Calculated values (PBE, VASP) of the maximum zone-centre phonon frequency without LO shift and volume per atom are tabulated for 14 crystals of three elements.

| crystal | max. phonon at Γ, no LO shift (cm⁻¹) | volume per atom (Å³) |
|---|---|---|
| Hg2TeSe (P-4m2) | 135.73 | 33.8 |
| Sn2PbSe3 (P-3m1) | 151.25 | 28.6 |
| GaInSb2 (R3m) | 194.49 | 33.3 |
| LaPd2Ge2 (I4/mmm) | 215.55 | 19.8 |
| BaSrO2 (P4/mmm) | 281.30 | 20.1 |
| Li2AgP (P6_3/mmc) | 435.00 | 15.7 |
| CoRuSi2 (P4/mmm) | 447.80 | 11.7 |
| BeAgP (P4/nmm) | 541.61 | 14.6 |
| Si6SnC (P-42m) | 550.58 | 19.0 |
| HfTiN2 (Pmmn) | 562.45 | 10.7 |
| AlW2N (P6_3/mmc) | 581.56 | 13.0 |
| CaZrO3 (P4mm) | 582.18 | 14.5 |
| K2Sn2O3 (R-3m) | 661.35 | 22.5 |
| Al3BN4 (Pmm2) | 880.92 | 9.4 |

The maximum zone-centre phonon frequency without LO shift ranges from 135.73 cm⁻¹ for Hg2TeSe to 880.92 cm⁻¹ for Al3BN4. A larger volume per atom tends to go with a lower maximum zone-centre phonon frequency without LO shift, though not in every case.

Against the tendency, the maximum zone-centre phonon frequency without LO shift of K2Sn2O3 is higher than that of CoRuSi2 (661.35 cm⁻¹ against 447.80 cm⁻¹), although K2Sn2O3 has the larger volume per atom (22.5 Å³ against 11.7 Å³). Mean maximum zone-centre phonon frequency without LO shift: 674.98 cm⁻¹ for the 3 crystals that contain nitrogen, 381.53 cm⁻¹ for all others.